The volumes per atom of crystals that contain cadmium

Given below are volumes per atom of 7 crystals that contain cadmium, as calculated with PBE using VASP. The mean atomic mass comes straight from the formula. It is not an output of the calculations. PBE usually gives volumes slightly larger than measured. Densities therefore come out slightly too low.

```
crystal   structure  volume per atom (Å³)  mean atomic mass (u)
CdTe         P4/nmm                 38.88                   120
Zn3CdPt       Pm-3m                 23.04                   101
MgCd3Se3       P3m1                 27.14                    85
Be2CdS2      I4/mmm                 22.05                    39
Mg2CdSe3         P1                 27.89                    66
Be3CdF2      P6/mmm                 12.25                    30
CdBiO4        F-43m                 12.65                    64
```

In this set, CdTe has the largest volume per atom: 38.88 Å³. Be3CdF2 lies at the other end, with 12.25 Å³. A rough rule holds in this set. A larger volume per atom tends to come with a higher mean atomic mass. Treat it as a tendency only. Here is a case that breaks the rule. Mg2CdSe3 has a volume per atom of 27.89 Å³, Zn3CdPt one of 23.04 Å³. So the volume per atom is larger for Mg2CdSe3. Its mean atomic mass is 66 u, though, and that is lower than 101 u for Zn3CdPt.